Calculated minimum optical phonon frequency and volume per atom for crystals of space group R3

The 10 crystals of space group R3 in the table come with their minimum optical phonon frequency and volume per atom. These are PBEsol results from the unnamed code. Note on the mass column: these values come from the formulas, not from the calculations.

| crystal | min. optical phonon at Γ (cm⁻¹) | mean atomic mass (u) | volume per atom (Å³) |
|---|---|---|---|
| Ir4SiGe3 | 89.6 | 126.86 | 14.086 |
| Cu2GeSnO6 | 127.3 | 41.44 | 10.310 |
| KLiTa2O6 | 27.3 | 50.39 | 12.295 |
| Sc2GaInO6 | 150.5 | 37.04 | 11.305 |
| Co3IrSi4 | 146.2 | 60.17 | 11.295 |
| Ce2CdSnO6 | 77.6 | 60.74 | 14.914 |
| Co4Si3Ge | 184.8 | 49.08 | 10.883 |
| Y2GaInO6 | 143.3 | 45.83 | 12.627 |
| LiTa2AgS6 | 37.6 | 66.91 | 18.967 |
| La2GaInO6 | 120.2 | 55.84 | 13.902 |

Co4Si3Ge has the highest minimum optical phonon frequency here (184.8 cm⁻¹). KLiTa2O6 has the lowest (27.3 cm⁻¹). A larger volume per atom mostly goes with a lower minimum optical phonon frequency here. The tendency does not hold for Ir4SiGe3 compared with KLiTa2O6. Ir4SiGe3 has the larger volume per atom, 14.086 Å³ against 12.295 Å³. Its minimum optical phonon frequency of 89.6 cm⁻¹ is still higher than the 27.3 cm⁻¹ of KLiTa2O6. Sc2GaInO6 and Cu2GeSnO6 are another exception. Sc2GaInO6 has the larger volume per atom, with 11.305 Å³ against 10.310 Å³. Yet its minimum optical phonon frequency is higher, with 150.5 cm⁻¹ against 127.3 cm⁻¹. The minimum optical phonon frequency decreases steadily along Sc2GaInO6 150.5 cm⁻¹, Y2GaInO6 143.3 cm⁻¹, La2GaInO6 120.2 cm⁻¹.